# Table of gap between filled and empty levels and maximum atomic spin moment for point defects in crystals that contain germanium

For 11 point defects in crystals that contain germanium we calculated gap between filled and empty levels and maximum atomic spin moment with RPBE, using SIESTA 5.4.2, and collected the results in the table. Before these calculations, the structures were relaxed with PBE.

```json
[
  {"crystal": "Si2GeN4", "crystal structure": "Pm", "defect": "Ge vacancy (site 2 of 2), cell of 27 atoms", "gap between filled and empty levels (eV)": 0.00, "max. spin moment of an atom (μB)": 0.859},
  {"crystal": "HfSiGe2O8", "crystal structure": "P2", "defect": "Ge vacancy (site 1 of 2), cell of 23 atoms", "gap between filled and empty levels (eV)": 0.00, "max. spin moment of an atom (μB)": 0.625},
  {"crystal": "Ga4GeS8", "crystal structure": "C2/m", "defect": "As-doped, cell of 39 atoms", "gap between filled and empty levels (eV)": 0.23, "max. spin moment of an atom (μB)": 0.542},
  {"crystal": "HfTi2GeO8", "crystal structure": "P2/m", "defect": "O vacancy (next to 1 Hf and 2 Ti), cell of 23 atoms", "gap between filled and empty levels (eV)": 0.26, "max. spin moment of an atom (μB)": 0.386},
  {"crystal": "Ge3N4", "crystal structure": "I-43d", "defect": "F interstitial, cell of 29 atoms", "gap between filled and empty levels (eV)": 0.00, "max. spin moment of an atom (μB)": 0.122},
  {"crystal": "Si3Ge3N8", "crystal structure": "R3", "defect": "N vacancy (next to 1 Ge and 2 Si), cell of 27 atoms", "gap between filled and empty levels (eV)": 0.42, "max. spin moment of an atom (μB)": 0.427},
  {"crystal": "GeO2", "crystal structure": "C2/m", "defect": "V-doped, cell of 36 atoms", "gap between filled and empty levels (eV)": 0.02, "max. spin moment of an atom (μB)": 0.928},
  {"crystal": "SiGeO4", "crystal structure": "P2_12_12", "defect": "Ge vacancy, cell of 23 atoms", "gap between filled and empty levels (eV)": 0.00, "max. spin moment of an atom (μB)": 0.537},
  {"crystal": "Si5GeN8", "crystal structure": "I-4", "defect": "N interstitial, cell of 29 atoms", "gap between filled and empty levels (eV)": 0.63, "max. spin moment of an atom (μB)": 0.352},
  {"crystal": "SiGeN2O", "crystal structure": "Cm", "defect": "Ge vacancy, cell of 29 atoms", "gap between filled and empty levels (eV)": 0.24, "max. spin moment of an atom (μB)": 0.852},
  {"crystal": "Ge2Se3S", "crystal structure": "C2", "defect": "P-doped, +2% biaxial strain in the (100) plane, cell of 36 atoms", "gap between filled and empty levels (eV)": 0.60, "max. spin moment of an atom (μB)": 0.767}
]
```

Knowing the gap between filled and empty levels of a crystal in this table tells little about its maximum atomic spin moment. No crystal here exceeds the maximum atomic spin moment of V-doped GeO2, which is 0.928 μB, and none falls below that of the F interstitial in Ge3N4, which is 0.122 μB.